### Table of maximum atomic spin moments for crystals that contain oxygen

We calculated the maximum atomic spin moments of 14 crystals that contain oxygen with vdW-DF-C09, using SIESTA 5.4.2, and collected the results in this table. The structures used here come from an earlier relaxation with PBEsol. The mean atomic mass is taken from the formula rather than from the calculations.

| crystal | mean atomic mass (u) | max. spin moment of an atom (μB) |
|---|---|---|
| La2AlFeO6 (C2/m) | 45.66 | 3.892 |
| InFe2O4 (R-3m) | 41.50 | 3.844 |
| FeCoO2 (P3m1) | 36.69 | 3.620 |
| Li4Fe3CoO8 (R-3m) | 23.89 | 3.495 |
| CrHO2 (Cm) | 21.25 | 2.587 |
| LaFeO3 (cubic perovskite) | 48.55 | 2.425 |
| ScFeO3 (R3m) | 29.76 | 2.262 |
| NiP2O6 (P-1) | 24.07 | 1.615 |
| KLaHfFeO6 (F-43m) | 50.83 | 1.608 |
| La2TiNiO6 (Fm-3m) | 48.04 | 1.520 |
| Nb2NiO6 (P-1) | 37.83 | 1.501 |
| SrRuO3 (I4/mcm) | 47.34 | 0.998 |
| VSnO4 (Cmmm) | 38.94 | 0.989 |
| HfTi2VO8 (Cmmm) | 37.76 | 0.828 |

La2AlFeO6 comes out on top for maximum atomic spin moment with 3.892 μB, while HfTi2VO8 sits at the bottom with 0.828 μB. The maximum atomic spin moment doesn't follow the mean atomic mass in any obvious pattern across this table.